For 6 crystals of the Cu3Au type that contain iridium, the formation energy, lattice parameter a and elastic constant C44 were calculated with PET-OMat-S using UPET. The values are given below.

<table>
<tr><th>crystal</th><th>formation energy (eV/atom)</th><th>a (Å)</th><th>C44 (GPa)</th></tr>
<tr><td>FeIr3</td><td>-0.04</td><td>3.818</td><td>202.05</td></tr>
<tr><td>ZrIr3</td><td>-0.75</td><td>3.977</td><td>200.13</td></tr>
<tr><td>HfIr3</td><td>-0.81</td><td>3.965</td><td>200.63</td></tr>
<tr><td>TaIr3</td><td>-0.69</td><td>3.924</td><td>247.84</td></tr>
<tr><td>NbIr3</td><td>-0.59</td><td>3.929</td><td>236.74</td></tr>
<tr><td>PdIr3</td><td>0.17</td><td>3.886</td><td>153.85</td></tr>
</table>

The highest formation energy in the table is found for PdIr3 (0.17 eV/atom), and the lowest formation energy for HfIr3 (-0.81 eV/atom). A higher formation energy mostly goes together with a smaller lattice parameter a in this table. An exception is found for ZrIr3 and HfIr3: ZrIr3 has the higher formation energy of the two (-0.75 eV/atom against -0.81 eV/atom), yet its lattice parameter a is larger (3.977 Å against 3.965 Å).